## Calculated values of bulk modulus and density: crystals that contain nitrogen

The following values of bulk modulus and density for 17 crystals that contain nitrogen are calculated, not measured. The calculations used MACE-MPA-0+D3(BJ) as implemented in MACE.

```
crystal    structure  bulk modulus (GPa)  density (g/cm³)
SiC5N8          R-3m                 306            3.590
ScAlB2N4       P-42m                 239            3.542
Sc3AlGaN5       I4mm                 211            4.787
InBN2         Pmn2_1                 204            6.700
Y2Sc3N5         C2/m                 190            5.040
ScInN2         Fd-3m                 186            6.572
LaSc2N3        P-3m1                 171            5.670
ZnGa6SiN8         Pm                 168            5.796
GaN         wurtzite                 162            6.092
ScGa2N3         Imm2                 158            5.107
HfGe5N4O6         Cm                 154            6.283
AlGaIn3N5        R3m                 127            6.201
SiGeN2O         P2_1                  87            3.736
GaB3PN3           Cm                  83            3.223
ZrBrN           Pmmn                  45            4.851
GePbN2O           Cm                  43            6.585
ZrNCl           Pmmn                  35            3.859
```

In terms of density, InBN2 comes top with 6.700 g/cm³ and GaB3PN3 bottom with 3.223 g/cm³. In this table there is no clear relation between the bulk modulus and the density. Averaged over the 3 crystals that contain indium, the density is 6.491 g/cm³, compared with 4.869 g/cm³ for the others.